## Crystals of space group P6_3/mmc: band gaps

Calculated band gaps are given for 6 crystals of space group P6_3/mmc. The calculations used LDA and were run in Elk 10.4.9. The input structures were relaxed with PBEsol prior to this work. The column of mean atomic mass is included for reference and is determined by composition alone.

```
crystal  mean atomic mass (u)  band gap (eV)
LiS                        20           0.89
MgO                        20           3.29
NaS                        28           1.10
KS                         36           1.42
GaMo2C                     68           0.00
Cs2Pt                     154           1.79
```

Of the crystals listed, MgO has the largest band gap, at 3.29 eV, and GaMo2C the smallest, at 0.00 eV. Sorting the crystals by mean atomic mass gives no systematic ordering of the band gap. Going down the group with the other elements unchanged (LiS 0.89 eV, NaS 1.10 eV, KS 1.42 eV), the band gap increases at each step.